The table lists the maximum lasting d-shell moment and maximum instantaneous d-shell moment of 7 crystals of three elements, as calculated with PBEsol+DMFT in w2dynamics. The crystal structures were relaxed with r2SCAN before these calculations. The calculations assume a paramagnet at 600 K. The mean atomic mass column follows directly from the formula, not from the calculations.

| crystal | mean atomic mass (u) | max. lasting moment of a d shell (μB) | max. instantaneous moment of a d shell (μB) |
|---|---|---|---|
| SrNiCl6 (R-3m) | 44.88 | 0.01 | 1.154 |
| NbRhSi (half-Heusler) | 74.63 | 0.05 | 1.708 |
| Ta2PdO6 (P4_2/mnm) | 62.70 | 1.61 | 1.718 |
| NiPbO2 (Cmcm) | 74.47 | 1.76 | 1.839 |
| VNiO3 (R-3) | 31.53 | 1.81 | 1.874 |
| Fe3Ni4Ir2 (Fmm2) | 87.42 | 2.19 | 2.582 |
| SrFeO3 (cubic perovskite) | 38.29 | 3.70 | 3.871 |

The maximum lasting d-shell moment ranges from 0.01 μB for SrNiCl6 to 3.70 μB for SrFeO3. The maximum lasting d-shell moment and the maximum instantaneous d-shell moment give the same order for all crystals in the table. A mean maximum lasting d-shell moment of 2.22 μB is found for the 4 crystals that contain oxygen, compared with 0.75 μB for the rest.